### Density and band gap across crystals that contain tellurium, as calculated

Using SOGGA as implemented in VASP, we computed the density and band gap of 11 crystals that contain tellurium, and the table shows them side by side.

```
crystal	structure	density (g/cm³)	band gap (eV)
PdTe	NiAs type	9.39	0.000
Cu2HgPbTe4	I-42m	7.26	0.000
ZnTe	rock salt	7.21	0.000
ZnHg2PbTe4	R3m	7.06	0.302
Cu2HgSiTe4	Pmn2_1	6.67	0.171
MgHg2PbTe4	R3m	6.50	0.266
ZnTe	P6_422	6.48	0.538
InAgTeSe	I2_12_12_1	6.00	0.000
TeSeO6	R-3	5.96	1.054
ZnTe	zinc blende	5.81	1.319
ZnCdTeSe	Pmm2	5.77	0.543
```

Across the table, densities run from 5.77 g/cm³ for ZnCdTeSe to 9.39 g/cm³ for PdTe. Crystals with a higher density tend to have a smaller band gap. ZnHg2PbTe4 and InAgTeSe do not fit the pattern. The density of ZnHg2PbTe4, 7.06 g/cm³, is higher than that of InAgTeSe, 6.00 g/cm³, but its band gap is larger: 0.302 eV versus 0.000 eV. ZnTe (zinc blende) and ZnCdTeSe have nearly the same density, 5.81 g/cm³ and 5.77 g/cm³, yet their band gaps differ clearly: 1.319 eV against 0.543 eV. The 3 crystals that contain selenium have a mean density of 5.91 g/cm³, against 7.05 g/cm³ for the rest.